Calculated maximum gap near the Fermi level and maximum atomic spin moment of point defects in crystals that contain oxygen

What follows is a table of 15 point defects in crystals that contain oxygen with their maximum gap near the Fermi level and maximum atomic spin moment, each value calculated with rSCAN in VASP. For the structures, I took the ones previously relaxed with PBEsol.

| crystal | crystal structure | defect | max. gap near the Fermi level (eV) | max. spin moment of an atom (μB) |
|---|---|---|---|---|
| LiTaGeO5 | C2/c | Bi-doped, cell of 32 atoms | 2.51 | 0.2 |
| Mg2CdO3 | I4/mmm | Cd vacancy, cell of 29 atoms | 2.33 | 0.2 |
| MgZn4O5 | Cm | N-doped, cell of 30 atoms | 1.10 | 0.4 |
| HfTi3O8 | Cmmm | Ti vacancy (site 2 of 2), cell of 23 atoms | 2.17 | 0.4 |
| PdSeO4 | C2/c | 25% Ag | 1.25 | 0.4 |
| ZnIn4CdO8 | F-43m | In vacancy, cell of 27 atoms | 1.11 | 0.5 |
| La2O3 | C2/m | N-doped, −1% biaxial strain in the (11-20) plane, cell of 30 atoms | 2.06 | 0.6 |
| GeO2 | P4_2/mnm | Ge vacancy, −2% biaxial strain in the (001) plane, cell of 23 atoms | 2.27 | 0.6 |
| GaAgO2 | R-3m | O interstitial, cell of 29 atoms | 0.55 | 0.6 |
| SiO2 | C2 | Si vacancy (site 1 of 3), cell of 23 atoms | 3.78 | 0.7 |
| NiO | R-3m | Cd-doped, cell of 28 atoms | 2.01 | 1.6 |
| Ba3TiFe2O9 | P-3m1 | Zn-doped, cell of 30 atoms | 0.67 | 2.4 |
| Cr2O3 | R-3c | Cr interstitial, cell of 41 atoms | 1.28 | 2.7 |
| NaCrO2 | C2/m | O interstitial, cell of 33 atoms | 2.57 | 2.8 |
| CuCrO2 | C2/m | O vacancy, cell of 31 atoms | 1.26 | 2.9 |

Among the crystals that contain chromium, of which there are 3, the mean maximum atomic spin moment comes to 2.8 μB. The other crystals have a mean of 0.7 μB. Sorting the table by maximum atomic spin moment does not bring the maximum gap near the Fermi level into any recognisable order.